**Point defects in crystals that contain zirconium: maximum shift of a host atom, density of states near the Fermi level and outward shift of the neighbours**

The table below gives the maximum shift of a host atom, density of states near the Fermi level and outward shift of the neighbours of 8 point defects in crystals that contain zirconium, as calculated with PBE in the unnamed plane-wave code.

```json
[
  {"crystal": "Zr4HfC2N3", "crystal structure": "R3m", "defect": "Zr vacancy (site 1 of 4), cell of 29 atoms", "max. shift of a host atom (Å)": 0.130, "DOS within 0.4 eV of the Fermi level (states/eV per atom)": 0.22, "mean outward shift of neighbours (Å)": 0.113},
  {"crystal": "ZrHf2CN2", "crystal structure": "P3m1", "defect": "Hf vacancy (next to 3 C and 3 N), cell of 23 atoms", "max. shift of a host atom (Å)": 0.124, "DOS within 0.4 eV of the Fermi level (states/eV per atom)": 0.17, "mean outward shift of neighbours (Å)": 0.102},
  {"crystal": "ZrTi2N3", "crystal structure": "I4/mmm", "defect": "Ti vacancy, cell of 29 atoms", "max. shift of a host atom (Å)": 0.162, "DOS within 0.4 eV of the Fermi level (states/eV per atom)": 0.31, "mean outward shift of neighbours (Å)": 0.091},
  {"crystal": "ZrHf5TiN7", "crystal structure": "R3m", "defect": "N vacancy (site 7 of 7), cell of 41 atoms", "max. shift of a host atom (Å)": 0.134, "DOS within 0.4 eV of the Fermi level (states/eV per atom)": 0.34, "mean outward shift of neighbours (Å)": 0.079},
  {"crystal": "Zr2As3P", "crystal structure": "Pm", "defect": "P vacancy (7-fold site), cell of 23 atoms", "max. shift of a host atom (Å)": 0.112, "DOS within 0.4 eV of the Fermi level (states/eV per atom)": 0.32, "mean outward shift of neighbours (Å)": 0.031},
  {"crystal": "Zr6MnTe2", "crystal structure": "P-62m", "defect": "Mn-on-Zr antisite (13-fold site), cell of 27 atoms", "max. shift of a host atom (Å)": 0.136, "DOS within 0.4 eV of the Fermi level (states/eV per atom)": 0.87, "mean outward shift of neighbours (Å)": -0.032},
  {"crystal": "ZrTiSi2", "crystal structure": "Pmn2_1", "defect": "Ti vacancy, cell of 31 atoms", "max. shift of a host atom (Å)": 0.121, "DOS within 0.4 eV of the Fermi level (states/eV per atom)": 0.45, "mean outward shift of neighbours (Å)": -0.069},
  {"crystal": "ZrHfCrN3", "crystal structure": "P3m1", "defect": "Cr-on-Zr antisite, cell of 36 atoms", "max. shift of a host atom (Å)": 0.136, "DOS within 0.4 eV of the Fermi level (states/eV per atom)": 0.34, "mean outward shift of neighbours (Å)": -0.082}
]
```

In general, a higher density of states near the Fermi level is accompanied by a smaller outward shift of the neighbours, though the relation is not strict. The tendency does not hold for the Mn-on-Zr antisite in Zr6MnTe2 and the Cr-on-Zr antisite in ZrHfCrN3. With a density of states near the Fermi level of 0.87 states/eV per atom, the Mn-on-Zr antisite in Zr6MnTe2 lies above the Cr-on-Zr antisite in ZrHfCrN3 at 0.34 states/eV per atom, yet the outward shift of the neighbours of the Mn-on-Zr antisite in Zr6MnTe2 is larger, with -0.032 Å against -0.082 Å. The 5 crystals that contain nitrogen have a mean outward shift of the neighbours of 0.061 Å, while the remaining crystals have a mean of -0.023 Å.